For 11 crystals that contain cadmium, the table gives the elastic constant C44 and elastic constant C12 as calculated with Stillinger-Weber in LAMMPS 22 Jul 2025.

```json
[
  {"crystal": "Cd3Se2S", "structure": "I-4m2", "C44 (GPa)": 39, "C12 (GPa)": 26.4},
  {"crystal": "ZnCd3SeS3", "structure": "R3m", "C44 (GPa)": 37, "C12 (GPa)": 40.6},
  {"crystal": "Zn3CdSe4", "structure": "P-43m", "C44 (GPa)": 35, "C12 (GPa)": 50.4},
  {"crystal": "Zn2CdTe2Se", "structure": "I-4m2", "C44 (GPa)": 31, "C12 (GPa)": 36.2},
  {"crystal": "Cd4HgSe5", "structure": "R3m", "C44 (GPa)": 26, "C12 (GPa)": 34.3},
  {"crystal": "Cd3Hg3TeS5", "structure": "P3m1", "C44 (GPa)": 25, "C12 (GPa)": 44.6},
  {"crystal": "ZnCd4Te4Se", "structure": "I-4m2", "C44 (GPa)": 24, "C12 (GPa)": 26.5},
  {"crystal": "Cd8Te4Se3S", "structure": "P3m1", "C44 (GPa)": 23, "C12 (GPa)": 32.1},
  {"crystal": "Cd3Hg3Se5S", "structure": "P3m1", "C44 (GPa)": 23, "C12 (GPa)": 37.5},
  {"crystal": "Cd2Hg2TeSe3", "structure": "P3m1", "C44 (GPa)": 20, "C12 (GPa)": 36.0},
  {"crystal": "Zn4CdTe5", "structure": "R3m", "C44 (GPa)": 17, "C12 (GPa)": 37.8}
]
```

Highest value of elastic constant C12: Zn3CdSe4, 50.4 GPa. Lowest value: Cd3Se2S, 26.4 GPa. For these crystals, the elastic constant C44 gives no clear indication of the elastic constant C12. Calculations of this kind do not show whether all of these crystals can be made. Some of them exist only on paper.